For 6 crystals that contain selenium, the minimum optical phonon frequency, formation energy and mean nearest-neighbour distance given below were calculated with BLYP+D3(BJ) using SIESTA.

```
crystal	structure	min. optical phonon at Γ (cm⁻¹)	formation energy (eV/atom)	mean nearest-neighbour distance (Å)
In2TeSe	P-6m2	27	-0.4148	2.776
Cd3TeSeS	Imm2	24	-0.5322	2.641
Mg3TeSeS	Imm2	50	-1.3517	2.544
Mg2ZnCdSe4	P3m1	33	-0.9982	2.534
Ga4Se3S	R3m	32	-0.6727	2.456
Zn3TeSeS	Imm2	41	-0.6059	2.455
```

The formation energy and the minimum optical phonon frequency tend to move in opposite directions: a higher formation energy usually means a lower minimum optical phonon frequency. In2TeSe and Cd3TeSeS go against this tendency: In2TeSe has the higher formation energy (-0.4148 eV/atom against -0.5322 eV/atom), yet its minimum optical phonon frequency, 27 cm⁻¹, is higher than that of Cd3TeSeS, 24 cm⁻¹. Among these crystals, Cd3TeSeS has the lowest minimum optical phonon frequency, 24 cm⁻¹, while that of Mg3TeSeS is highest, 50 cm⁻¹.